For 7 point defects in crystals that contain aluminium, the distance to the site's neighbours and change in volume per atom were calculated in SevenNet with SevenNet-l3i5, and the table collects the results.

| crystal | crystal structure | defect | mean distance to neighbours (Å) | change in volume (%) |
|---|---|---|---|---|
| Al3Ga2InN6 | P3m1 | Fe-doped, cell of 36 atoms | 2.011 | 0.6 |
| AlGaO3 | R3c | Pb-doped, cell of 40 atoms | 2.236 | 4.9 |
| AlGa2InO6 | R3 | Cd-doped, cell of 40 atoms | 2.301 | 0.7 |
| AlNi | P4/mmm | 6.25% Fe, −1% biaxial strain in the (001) plane | 2.471 | −0.1 |
| AlGaInP3 | P3m1 | Cd-doped, +1% biaxial strain in the (0001) plane, cell of 24 atoms | 2.509 | −0.2 |
| Ga3AlAs4 | Pm-3m | Sn-doped, cell of 32 atoms | 2.835 | 2.0 |
| Al2InSbAs2 | Imm2 | Pb-doped, cell of 30 atoms | 2.866 | 2.5 |

The change in volume per atom ranged from −0.2 % for Cd-doped AlGaInP3 to 4.9 % for Pb-doped AlGaO3. In this set, the distance to the site's neighbours did not follow the change in volume per atom in any recognisable pattern.